Below are volume per atom, band gap and density of 9 crystals with the rock-salt structure. All values come from r2SCAN calculations run in VASP 6.6.1.

<table>
<tr><th>crystal</th><th>volume per atom (Å³)</th><th>band gap (eV)</th><th>density (g/cm³)</th></tr>
<tr><td>CuSb</td><td>19.49</td><td>0.00</td><td>7.89</td></tr>
<tr><td>HfC</td><td>12.43</td><td>0.00</td><td>12.72</td></tr>
<tr><td>NbAs</td><td>18.25</td><td>0.00</td><td>7.63</td></tr>
<tr><td>TlCl</td><td>33.33</td><td>2.73</td><td>5.97</td></tr>
<tr><td>CsI</td><td>59.55</td><td>4.44</td><td>3.62</td></tr>
<tr><td>LiBr</td><td>20.33</td><td>5.97</td><td>3.55</td></tr>
<tr><td>KF</td><td>18.79</td><td>6.91</td><td>2.57</td></tr>
<tr><td>NaF</td><td>11.95</td><td>7.41</td><td>2.92</td></tr>
<tr><td>LiF</td><td>7.87</td><td>10.54</td><td>2.74</td></tr>
</table>

Going down the group in LiF 10.54 eV, NaF 7.41 eV, KF 6.91 eV, the band gap goes down at each step. Crystals with a larger band gap mostly have a lower density.

Not every pair follows this. For NaF the band gap is 7.41 eV, for KF it is 6.91 eV, yet the density of NaF, at 2.92 g/cm³, is higher than the 2.57 g/cm³ of KF. Mean band gap: 8.29 eV for the 3 crystals that contain fluorine, 2.19 eV for the rest.